Calculations with GFN1-xTB in tblite 0.8.0 supply the lattice parameter c and transverse speed of sound of the 6 crystals of space group C2 that contain carbon shown below.

```
crystal        c (Å)  transverse speed of sound (km/s)
Ti2VCN2       5.0079                             4.515
SiGe7Sn2C10   4.6090                             4.129
Si5SnC6       6.3885                             5.564
Si3Ge5Sn2C10  4.5777                             4.426
HfTi5C2N2     5.7834                             3.225
ZrTi5C2N2     5.7463                             3.787
```

Comparison of the transverse speed of sound with the lattice parameter c reveals no consistent tendency in either direction. Of the crystals in the table, Si5SnC6 has the largest lattice parameter c, at 6.3885 Å, and Si3Ge5Sn2C10 the smallest, at 4.5777 Å.